Listed: effective electron mass, effective hole mass, energy above the bulk and layer spacing of 7 sheets that contain selenium, computed with LDA in VASP 6.6.1.

```
crystal      form  electron mass (mₑ)  hole mass (mₑ)  energy above the bulk (J/m²)  layer spacing (Å)
InSe     2 layers                 0.1            1.65                          0.17               8.15
SnSeS    5 layers                 0.4            0.47                          0.19               5.81
MoSe2    3 layers                 0.6            1.01                          0.21               6.37
SnSe2    4 layers                 0.3            0.94                          0.21               5.89
HfSeS    3 layers                 0.4            0.19                          0.22               5.85
WMoSeS3  2 layers                 0.8            1.18                          0.22               6.17
WSeS     3 layers                 0.6            1.04                          0.25               6.21
```

A tendency is seen: as the effective electron mass rises, the energy above the bulk mostly rises with it. Against this trend, the energy above the bulk of MoSe2 (0.21 J/m²) is lower than that of HfSeS (0.22 J/m²), even though the effective electron mass of MoSe2 (0.6 mₑ) is larger than that of HfSeS (0.4 mₑ). A mean energy above the bulk of 0.22 J/m² is found for the 4 crystals that contain sulfur, against 0.20 J/m² for the rest. At 0.25 J/m², the energy above the bulk of WSeS is the highest in the table. The lowest is that of InSe, at 0.17 J/m².